For 6 crystals of space group P6_3mc, the table gives the minimum direct gaps as calculated with PBE in GPAW 26.7.0. Structural relaxation was carried out beforehand with PBE+D3(BJ). The mean atomic mass is not computed but derived from the chemical formula.

```
crystal  mean atomic mass (u)  minimum direct gap (eV)
PtO2                       76                    1.904
MoTeSe                    101                    1.284
WSeS                       98                    1.726
SnS2                       61                    1.440
SnSeS                      77                    0.919
HfSeS                      97                    1.536
```

For these crystals, minimum direct gap and mean atomic mass are not clearly related. The minimum direct gap ranges from 0.919 eV for SnSeS to 1.904 eV for PtO2.